### A table of Young's modulus and lattice parameter c for crystals of space group Amm2

Here we summarize Stillinger-Weber calculations in LAMMPS of the Young's modulus and lattice parameter c for 10 crystals of space group Amm2.

| crystal | Young's modulus (GPa) | c (Å) |
|---|---|---|
| Hg4TeSeS2 | 51.1 | 12.196 |
| ZnCd3Te3Se | 57.6 | 12.569 |
| Cd2Hg2TeSeS2 | 64.3 | 12.192 |
| Zn2CdHg5Se4S4 | 68.1 | 11.794 |
| Zn2Cd2Te2SeS | 70.6 | 12.183 |
| ZnCdHg2S4 | 72.0 | 11.542 |
| ZnCd3TeSe2S | 75.2 | 11.992 |
| Cd4TeSeS2 | 78.7 | 12.122 |
| Zn2Cd2TeSeS2 | 85.5 | 11.732 |
| Zn4TeSeS2 | 93.2 | 11.343 |

As a rule, the lattice parameter c is smaller where the Young's modulus is higher, with some exceptions. The trend does not hold for Cd4TeSeS2 and Zn2CdHg5Se4S4. With 78.7 GPa against 68.1 GPa, Cd4TeSeS2 has the higher Young's modulus, and still its lattice parameter c, at 12.122 Å, is larger than that of Zn2CdHg5Se4S4, at 11.794 Å. Along Zn4TeSeS2 11.343 Å, Cd4TeSeS2 12.122 Å, Hg4TeSeS2 12.196 Å, where one element moves down its group and the rest stays the same, the lattice parameter c goes up at every step. Of all the crystals listed, ZnCd3Te3Se has the largest lattice parameter c (12.569 Å) and Zn4TeSeS2 the smallest (11.343 Å).